Below are 10 crystals that contain cobalt. Their formation energy, density of states near the Fermi level and mean nearest-neighbour distance come from r2SCAN calculations run in VASP 6.6.1.

| crystal | structure | formation energy (eV/atom) | DOS within 0.2 eV of the Fermi level (states/eV per atom) | mean nearest-neighbour distance (Å) |
|---|---|---|---|---|
| Co2CuSn | Heusler | 0.213 | 0.665 | 2.545 |
| Co2MoB4 | Immm | -0.357 | 0.257 | 1.927 |
| TiAl3Co3W | R-3m | -0.169 | 0.658 | 2.615 |
| TiAlCo | half-Heusler | 0.515 | 1.049 | 2.520 |
| LuInCo2 | Pmma | -0.300 | 0.644 | 2.569 |
| CoSi | rock salt | 0.287 | 0.648 | 2.315 |
| HfCoNiSi2 | Cccm | -0.735 | 0.520 | 2.351 |
| HfCoNiSi2 | P4/nmm | -0.747 | 0.474 | 2.356 |
| CoRe2B2 | P4/mbm | -0.216 | 0.604 | 2.075 |
| CoNi2Mo2Si4 | P3m1 | -0.063 | 0.437 | 2.332 |

The formation energy ranges from -0.747 eV/atom for HfCoNiSi2 (P4/nmm) up to 0.515 eV/atom for TiAlCo. Sorting by formation energy roughly sorts by density of states near the Fermi level as well, in the same direction. Compare CoNi2Mo2Si4 and LuInCo2: the formation energy is -0.063 eV/atom for CoNi2Mo2Si4 and -0.300 eV/atom for LuInCo2, while the density of states near the Fermi level is 0.437 states/eV per atom and 0.644 states/eV per atom. So here the higher formation energy goes with the lower density of states near the Fermi level. Co2MoB4 and HfCoNiSi2 (P4/nmm) also go against the trend. Co2MoB4 has the higher formation energy (-0.357 eV/atom against -0.747 eV/atom), yet its density of states near the Fermi level is lower (0.257 states/eV per atom against 0.474 states/eV per atom). The 3 crystals that contain nickel have a mean formation energy of -0.515 eV/atom, the others one of -0.004 eV/atom.